# Calculated net spin moments per atom for crystals that contain selenium

For 12 crystals that contain selenium, we calculated the net spin moments per atom with HSE06, running VASP 6.6.1. Here is what came out. For the geometry, we relied on structures relaxed earlier with PBEsol. The mean atomic mass in the table follows from the formula alone, so no calculation was needed for it.

| crystal | structure | mean atomic mass (u) | net moment per atom (μB) |
|---|---|---|---|
| TlCu2Se2O10 | C2/m | 43 | 0.1 |
| Mn2SeS | P3m1 | 55 | 2.5 |
| RbTiSeO | Pmm2 | 57 | 0.2 |
| Mn3Se2S | C2/m | 59 | 0.0 |
| CaMn2Se3 | P-3m1 | 64 | 1.7 |
| MnIn2AgSeS3 | Cm | 71 | 0.6 |
| MnAl4HgSe8 | F-43m | 71 | 0.4 |
| MgMnTeSe | Cm | 71 | 0.0 |
| Cr3Ag2TeSe4S2 | P3 | 73 | 0.3 |
| Cr2InCuSe6 | R3 | 76 | 0.5 |
| ZrVSe4 | Pc | 76 | 0.2 |
| HfVSe4 | Pc | 91 | 0.2 |

The mean atomic mass and the net spin moment per atom don't seem to be connected in any clear way here.